**Calculated mean nearest-neighbour distance and effective electron mass for crystals of space group P1**

Below are the mean nearest-neighbour distance and effective electron mass for 10 crystals of space group P1, calculated with r2SCAN as implemented in VASP 6.6.1.

```
crystal        mean nearest-neighbour distance (Å)  electron mass (mₑ)
Li4AlGa3O8                                    1.85                 0.4
AlInPO5                                       1.68                 1.1
Si11GeN16                                     1.73                 0.6
Al5Ga3Sb7As                                   2.61                 0.1
MgZnCd2O4                                     2.02                 0.2
Cd4SiGe3As4P4                                 2.39                 0.1
MgZn3Cd4O8                                    2.03                 0.1
Ge2SnS2O4                                     1.87                 0.4
SiGe3N4O2                                     1.73                 0.4
Pt8SeS7                                       2.33                 0.7
```

As a rough rule in this table, the effective electron mass is smaller for crystals whose mean nearest-neighbour distance is larger, although not every pair follows it. This does not hold for Pt8SeS7 and Li4AlGa3O8: the mean nearest-neighbour distance of Pt8SeS7 is larger (2.33 Å compared with 1.85 Å), but its effective electron mass is larger, 0.7 mₑ against 0.4 mₑ. Al5Ga3Sb7As has the largest mean nearest-neighbour distance in the table at 2.61 Å, while AlInPO5 has the smallest at 1.68 Å.